The table below summarises the change in volume per atom and substitution energy of 12 point defects in crystals that contain arsenic. All values were obtained from PET-MAD-S 1.6+D3(BJ) calculations performed in UPET.

```
crystal	crystal structure	defect	change in volume (%)	substitution energy (eV)
GaAs	zinc blende	Al-doped, cell of 32 atoms	0.024	-0.30
CsCd4As3	P4/mmm	Sr-doped, cell of 32 atoms	-3.831	-0.31
Al2Ga5As7	R3m	Zn-doped, cell of 42 atoms	-0.222	0.56
MgGeAs2	I-42d	Ga-doped, cell of 32 atoms	-0.251	-0.42
Ga5As3P2	R3m	S-doped, cell of 40 atoms	0.459	-0.14
Al5As2P3	I-4m2	Si-doped, cell of 50 atoms	-0.362	0.93
SrZn2As2	P-3m1	Si-doped, cell of 30 atoms	0.118	1.91
Al2Ga3As5	Cm	C-doped, cell of 30 atoms	-4.336	2.05
GaAl3As4	P-43m	Be-doped, cell of 32 atoms	-1.693	0.62
Al2GaAs2P	P3m1	Ge-doped, cell of 24 atoms	0.501	2.09
Ga4AsP3	Amm2	Zn-doped, cell of 32 atoms	-0.176	0.56
As2Te3	C2/m	Ge-doped, cell of 30 atoms	-0.156	-0.12
```

- Values of the change in volume per atom range from −4.336 % for C-doped Al2Ga3As5 to 0.501 % for Ge-doped Al2GaAs2P.
- Comparison of the change in volume per atom with the substitution energy reveals no consistent trend across these crystals.
- Averaged over the 4 crystals that contain phosphorus, the change in volume per atom is 0.106 %. For the other crystals the mean is −1.293 %.